Lattice parameter a and density across crystals of space group I4/mmm that contain ruthenium

We calculated the lattice parameter a and density of 6 crystals of space group I4/mmm that contain ruthenium with r2SCAN+rVV10, using VASP, and collect the values below. The mean atomic mass listed here is derived from the formula rather than calculated.

```
crystal,a (Å),density (g/cm³),mean atomic mass (u)
LaRu2As2,4.1807,8.66,98.18
SrRu2As2,4.1738,7.46,87.92
BaRu2As2,4.1574,7.66,97.86
Sr2RuO4,3.8498,5.97,48.62
Ni2RuSi6,3.8262,5.28,43.00
Al2Ru,3.1190,6.28,51.68
```

In most pairs of crystals, the one with the larger lattice parameter a also has the higher density. An exception appears between SrRu2As2 (lattice parameter a 4.1738 Å, density 7.46 g/cm³) and BaRu2As2 (lattice parameter a 4.1574 Å, density 7.66 g/cm³). The lattice parameter a is larger for SrRu2As2, but its density is lower.